## Density of states near the Fermi level, outward shift of the neighbours and defect formation energy for point defects in crystals that contain nitrogen

This table holds calculated density of states near the Fermi level, outward shift of the neighbours and defect formation energy of 11 point defects in crystals that contain nitrogen. Method: PBEsol, program: Quantum ESPRESSO.

\begin{tabular}{lrrrrr}
\hline
crystal & crystal structure & defect & DOS within 0.4 eV of the Fermi level (states/eV per atom) & mean outward shift of neighbours (Å) & defect formation energy (eV) \\
\hline
WMo3N4 & P-6m2 & W vacancy, cell of 31 atoms & 0.37 & 0.03 & 0.95 \\
WN & wurtzite & W vacancy, cell of 35 atoms & 0.58 & 0.04 & 2.31 \\
TiTaNb2N4 & P3m1 & Ta vacancy, cell of 31 atoms & 0.37 & 0.09 & 3.74 \\
ZrTi2N3 & P-3m1 & N vacancy (next to 3 Ti and 3 Zr), cell of 23 atoms & 0.41 & 0.05 & 3.20 \\
ScTiN2 & R-3m & Ti-on-Sc antisite, cell of 28 atoms & 0.32 & -0.04 & 0.46 \\
Zr2Hf2CN3 & P-6m2 & N vacancy (next to 6 Hf), cell of 31 atoms & 0.29 & 0.04 & 4.35 \\
Ti2SnBrN3 & P4/mmm & N vacancy (5-fold site), cell of 27 atoms & 0.45 & -0.02 & 1.69 \\
Hf2CN & R-3m & C-on-N antisite, cell of 28 atoms & 0.21 & -0.01 & 1.92 \\
TaMoN2 & P-6m2 & Ta-on-Mo antisite, cell of 36 atoms & 0.40 & -0.01 & -1.96 \\
ZrTiNbN3 & Imm2 & Zr vacancy, cell of 29 atoms & 0.36 & 0.02 & 2.92 \\
Zr2Hf2C3N & R-3m & Hf-on-Zr antisite, cell of 32 atoms & 0.17 & -0.02 & -0.12 \\
\hline
\end{tabular}

Where the outward shift of the neighbours is larger, the defect formation energy is usually higher too. The W vacancy in WMo3N4 does not fit this trend. Its outward shift of the neighbours is larger than that of the C-on-N antisite in Hf2CN (0.03 Å against -0.01 Å), yet its defect formation energy is lower (0.95 eV against 1.92 eV). The Ta vacancy in TiTaNb2N4 has the largest outward shift of the neighbours in the table, 0.09 Å, and the Ti-on-Sc antisite in ScTiN2 the smallest, -0.04 Å.

Energies are given for neutral defects, taking the pure elements as the source and sink of atoms.